**A table of Young's modulus, longitudinal speed of sound and volume per atom for crystals that contain antimony**

Each row of the table is one of 21 crystals that contain antimony, and the columns give the Young's modulus, longitudinal speed of sound and volume per atom. These numbers were not measured but calculated, with SevenNet-0 in SevenNet.

```
crystal         structure  Young's modulus (GPa)  longitudinal speed of sound (km/s)  volume per atom (Å³)
NaTa2Ag3Sb2O12         R3                 190.05                                5.87                 12.34
BaSbO3                R-3                 131.67                                5.47                 15.71
Al5InSbAs4P            Cm                  69.75                                5.01                 24.84
Al3GaSb2As2            Pm                  56.09                                4.36                 26.54
AlGa4SbAs4            R3m                  59.23                                4.14                 24.83
Mg3Sb2              P-3m1                  40.43                                3.93                 26.68
LiLuRhSb            F-43m                  59.02                                3.87                 17.83
AlIn2SbAs2           Imm2                  46.43                                3.75                 29.63
Ga3InSb2AsP            Cm                  47.62                                3.68                 27.38
NiSb3                Im-3                  44.13                                3.67                 24.56
Ga3In3SbAs5            Pm                  50.01                                3.67                 27.69
Ag6SbAsO8             P23                  29.20                                3.60                 15.58
Ga3InSb2As2            Cm                  45.98                                3.55                 28.27
Ga4InSb4P              Cm                  44.60                                3.55                 29.19
GaIn3Sb2P2            R3m                  42.51                                3.55                 29.62
AlGa3InSb5           Imm2                  39.89                                3.47                 31.37
In6Sb2AsP3             Cm                  38.84                                3.46                 30.17
ScGeSbTe4            Cccm                  51.83                                3.43                 31.00
AlGaBiSb             Pmm2                  36.49                                3.24                 31.84
InSbOF5              C2/m                  24.84                                2.79                 15.81
Bi4SbIO4             C2/m                  46.69                                2.57                 21.86
```

Among these crystals, the Young's modulus is highest for NaTa2Ag3Sb2O12, where it reaches 190.05 GPa. It is lowest for InSbOF5, at 24.84 GPa. As a rule, crystals with a higher Young's modulus also have a higher longitudinal speed of sound, though the rule does not hold in every case. ScGeSbTe4 does not follow this pattern. Its Young's modulus of 51.83 GPa is higher than the 40.43 GPa of Mg3Sb2, yet its longitudinal speed of sound, 3.43 km/s, is lower than that of Mg3Sb2 (3.93 km/s). Taking the mean Young's modulus over the 5 crystals that contain oxygen gives 84.49 GPa. For the remaining crystals, the mean is 48.30 GPa.